Calculations with r2SCAN in VASP gave electron affinity, minimum direct gap and ionisation energy for 10 films with (010) faces. The results are listed below. Before these calculations, the structures had been relaxed with LDA.

\begin{tabular}{lrrrrr}
\hline
crystal & crystal structure & film & electron affinity (eV) & minimum direct gap (eV) & ionisation energy (eV) \\
\hline
Sc2GeTe3Se(010) & Imm2 & 8.6 Å & 4.069 & 0.70 & 4.404 \\
Sc2AlIn3N6(010) & C2/m & 9.5 Å & 3.212 & 0.88 & 4.093 \\
Sb4Te3S3(010) & C2/m & 8.1 Å & 4.006 & 1.04 & 5.005 \\
GaAl3As4(010) & Cm & 6.0 Å & 4.450 & 1.25 & 5.663 \\
GaIn2AsP2(010) & Imm2 & 18.3 Å & 3.826 & 1.34 & 5.171 \\
AlGa4As5(010) & Cm & 8.0 Å & 4.020 & 1.55 & 5.289 \\
GeSnS2(010) & Cm & 3.9 Å & 3.714 & 1.68 & 5.077 \\
GaAlAs2(010) & Cm & 7.9 Å & 3.733 & 1.98 & 5.626 \\
Ta2O5(010) & Cmmm & 19.4 Å & 4.470 & 2.43 & 5.841 \\
TiO2(010) & Pnma & 9.2 Å & 4.129 & 3.66 & 7.664 \\
\hline
\end{tabular}

Sorted by electron affinity, the crystals show a mostly rising ionisation energy. A crystal with a larger electron affinity usually has a higher ionisation energy. Compare Sc2GeTe3Se(010) and GaAlAs2(010). For Sc2GeTe3Se(010), the electron affinity is 4.069 eV, for GaAlAs2(010) it is 3.733 eV. So the electron affinity of Sc2GeTe3Se(010) is larger. But the ionisation energy of Sc2GeTe3Se(010), 4.404 eV, is lower than that of GaAlAs2(010), 5.626 eV. The electron affinity is largest for Ta2O5(010) (4.470 eV) and smallest for Sc2AlIn3N6(010) (3.212 eV).